**A comparison of electron affinity and minimum direct gap in sheets that contain selenium**

In the following table, 12 sheets that contain selenium are compared by their electron affinity and minimum direct gap. These values come from calculations with LDA in GPAW. A separate method, r2SCAN+D3(BJ), was used to relax the crystal structures before these calculations were made.

```
crystal                       form  electron affinity (eV)  minimum direct gap (eV)
WTeSe                     4 layers                     3.7                     1.29
AlSe                      3 layers                     3.9                     2.09
BiSbTe2Se             single layer                     4.5                     1.07
Sb2TeSe2   turned 180°, Se over Te                     4.7                     0.54
PtSnSe2S2                 2 layers                     5.0                     1.20
BiSbTeSe2             single layer                     5.0                     1.11
Bi2TeSe2      parallel, Se over Se                     5.1                     1.04
ZrSe3                     2 layers                     5.1                     0.45
BiSbSe3                   3 layers                     5.4                     0.29
PtSeS                     4 layers                     5.5                     0.78
ZrHfSe3S                  2 layers                     5.5                     0.47
GeSn2Se6                  2 layers                     5.6                     0.25
```

Crystals with a larger minimum direct gap mostly have a smaller electron affinity, although this is a tendency and not a strict rule. An exception is PtSeS: its minimum direct gap is larger than that of ZrSe3 (0.78 eV against 0.45 eV), yet its electron affinity is larger (5.5 eV against 5.1 eV). Looking at the minimum direct gap, the two ends of the range are AlSe with 2.09 eV and GeSn2Se6 with 0.25 eV.